### Crystals that contain silver: maximum zone-centre phonon frequency without LO shift, minimum optical phonon frequency, formation energy and density

Listed here are 11 crystals that contain silver together with their maximum zone-centre phonon frequency without LO shift, minimum optical phonon frequency, formation energy and density, each obtained from a PET-OMat-S calculation in UPET.

| crystal | structure | max. phonon at Γ, no LO shift (cm⁻¹) | min. optical phonon at Γ (cm⁻¹) | formation energy (eV/atom) | density (g/cm³) |
|---|---|---|---|---|---|
| AgW2 | CdI2 type | 179.2 | 66.1 | 0.5578 | 16.004 |
| In3Ag5Au4 | P3m1 | 134.9 | 21.6 | -0.1143 | 12.180 |
| SrAg2SnS4 | C2/m | 252.5 | 45.8 | -0.6329 | 5.101 |
| Ti2AlAg | P4/mmm | 319.0 | 109.5 | -0.1935 | 5.754 |
| InAg3 | P-3m1 | 154.1 | 41.6 | 0.0200 | 9.364 |
| Ag5AuCl6 | R3 | 242.1 | -45.8 | -0.4957 | 4.822 |
| ScAgS2 | R3m | 353.4 | 21.1 | -1.2324 | 4.263 |
| TiAgIrMo | Pmm2 | 248.1 | 57.2 | -0.0603 | 11.736 |
| AgAuSn6Bi2 | P2 | 138.0 | 23.0 | 0.0069 | 8.681 |
| LaNiAg | P-6m2 | 184.4 | 61.1 | -0.2231 | 7.536 |
| GaIn3Ag3Au | Amm2 | 153.9 | 24.9 | -0.0401 | 9.500 |

At 353.4 cm⁻¹, the maximum zone-centre phonon frequency without LO shift of ScAgS2 is the highest listed here. The lowest value, 134.9 cm⁻¹, is that of In3Ag5Au4. Where the maximum zone-centre phonon frequency without LO shift is higher, the formation energy is mostly lower.

Not every pair follows the pattern. For AgW2 and In3Ag5Au4, the maximum zone-centre phonon frequencies without LO shift are 179.2 cm⁻¹ and 134.9 cm⁻¹, so AgW2 has the higher maximum zone-centre phonon frequency without LO shift, yet the formation energies are 0.5578 eV/atom and -0.1143 eV/atom, and the formation energy of AgW2 is the higher one. A further case of this kind is Ti2AlAg compared with Ag5AuCl6. Although Ti2AlAg has the higher maximum zone-centre phonon frequency without LO shift of the two, at 319.0 cm⁻¹ against 242.1 cm⁻¹, its formation energy is higher, at -0.1935 eV/atom against -0.4957 eV/atom. Averaged over the 3 crystals that contain indium, the maximum zone-centre phonon frequency without LO shift is 147.6 cm⁻¹, compared with 239.6 cm⁻¹ for the rest.

Following the usual convention, an imaginary phonon frequency is reported here with a negative sign. A structure with such a frequency is not stable in the form used for the calculation.